For 6 crystals of space group Immm that contain copper, the formation energy, lattice parameter b and lattice parameter a were calculated with HSE06 in the unnamed code. The values are given below. Mean atomic masses are taken from the formulas, not from the calculations.

| crystal | formation energy (eV/atom) | b (Å) | a (Å) | mean atomic mass (u) |
|---|---|---|---|---|
| Nb2CuSi2 | -0.579 | 5.1563 | 3.6978 | 61 |
| Ba2CuO3 | -1.946 | 4.1313 | 3.7801 | 64 |
| NbCu2 | 0.161 | 4.0228 | 2.6234 | 73 |
| TaCu2 | 0.199 | 4.0084 | 2.6555 | 103 |
| Sr2CuO3 | -2.060 | 3.9422 | 3.5037 | 48 |
| VCu2 | 0.200 | 3.9398 | 2.4362 | 59 |

- As a rule, the lattice parameter a rises with the lattice parameter b in this table.
- NbCu2 and Sr2CuO3 run against this. NbCu2 has the larger lattice parameter b (4.0228 Å against 3.9422 Å), but its lattice parameter a, 2.6234 Å, is smaller than the 3.5037 Å of Sr2CuO3.
- Similar lattice parameter b, different lattice parameter a: Sr2CuO3 has 3.9422 Å and 3.5037 Å, VCu2 has 3.9398 Å and 2.4362 Å.
- VCu2 3.9398 Å, NbCu2 4.0228 Å, TaCu2 4.0084 Å: one element moves down its group, and the lattice parameter b goes up at some steps and down at others.
- Of all entries, the lattice parameter b is largest for Nb2CuSi2, at 5.1563 Å, and smallest for VCu2, at 3.9398 Å.